# Density of states near the Fermi level and maximum atomic spin moment computed for point defects in crystals that contain oxygen

The table lists density of states near the Fermi level and maximum atomic spin moment for 7 point defects in crystals that contain oxygen, calculated with HSE06 in the unnamed code. Atomic positions and cell parameters were taken from a preceding r2SCAN relaxation.

| crystal | crystal structure | defect | DOS within 0.4 eV of the Fermi level (states/eV per atom) | max. spin moment of an atom (μB) |
|---|---|---|---|---|
| VO2 | P4_2/mnm | Y-doped, cell of 24 atoms | 0.1 | 0.924 |
| MoSnO4 | I4_1md | W-doped, cell of 24 atoms | 0.0 | 1.751 |
| BaRu2O6 | P-31m | Co-doped, cell of 27 atoms | 0.1 | 0.799 |
| CaRuPb2O6 | R-3 | Pb vacancy, cell of 29 atoms | 0.1 | 1.534 |
| Sr2AlMoO6 | Fm-3m | O interstitial, cell of 41 atoms | 0.0 | 0.578 |
| V2O3 | R-3c | S-doped, cell of 40 atoms | 0.0 | 1.672 |
| Ba4LaRu3O12 | C2/m | Mn-doped, cell of 40 atoms | 0.1 | 2.600 |

Maximum atomic spin moment and density of states near the Fermi level do not follow each other in any evident way here.